## Table of density, formation energy and mean nearest-neighbour distance for crystals that contain zirconium

Calculated values of density, formation energy and mean nearest-neighbour distance for 9 crystals that contain zirconium follow. Method: PBEsol. Program: VASP. The mean atomic mass is not calculated but follows from the formula.

```
crystal    structure  density (g/cm³)  formation energy (eV/atom)  mean atomic mass (u)  mean nearest-neighbour distance (Å)
ZrTiNb2O8     I4/mmm             6.23                     −2.8544                    38                                 2.13
ZrTi3Si4      Cmc2_1             4.72                     −0.8673                    43                                 2.49
Sr2ZrRuO6       I4/m             6.00                     −2.6715                    46                                 2.11
ZrTiSe2S2       Cmmm             4.50                     −1.1987                    60                                 2.48
ZrVCo6Ge5      P-6m2             8.69                     −0.3716                    66                                 2.44
ZrTaAlC        P-3m1             8.34                     −0.6243                    78                                 2.38
ZrTa6C7         R-3m            13.37                     −0.7210                    90                                 2.23
ZrHf7Si8        Pmmm             9.53                     −0.5507                    98                                 2.71
ZrCd          P4/nmm             8.01                     −0.1444                   102                                 3.06
```

The largest mean nearest-neighbour distance belongs to ZrCd (3.06 Å), the smallest mean nearest-neighbour distance to Sr2ZrRuO6 (2.11 Å). As a rule, the mean nearest-neighbour distance is larger where the formation energy is higher. The tendency fails for ZrVCo6Ge5 compared with ZrTi3Si4: formation energy −0.3716 eV/atom against −0.8673 eV/atom, yet mean nearest-neighbour distance 2.44 Å against 2.49 Å, so its mean nearest-neighbour distance is smaller despite its higher formation energy.